**Crystals of the NiAs type: density and lattice parameter c**

For 7 crystals of the NiAs type, we calculated the density and lattice parameter c. The calculations used PET-OMat-S and were carried out in UPET 0.3.1.

| crystal | density (g/cm³) | c (Å) |
|---|---|---|
| BP | 3.344 | 5.025 |
| FeS | 5.969 | 5.134 |
| NiO | 6.538 | 5.061 |
| MgPb | 6.747 | 5.845 |
| BaPt | 8.737 | 5.528 |
| GdN | 9.019 | 6.080 |
| PtSi | 11.525 | 5.329 |

- The density is highest for PtSi (11.525 g/cm³) and lowest for BP (3.344 g/cm³).
- Look down the table, and a pattern appears. A larger lattice parameter c generally goes with a higher density.
- MgPb and PtSi break the pattern. The lattice parameter c of MgPb, 5.845 Å, is larger than the 5.329 Å of PtSi. Even so, its density is lower: 6.747 g/cm³ against 11.525 g/cm³.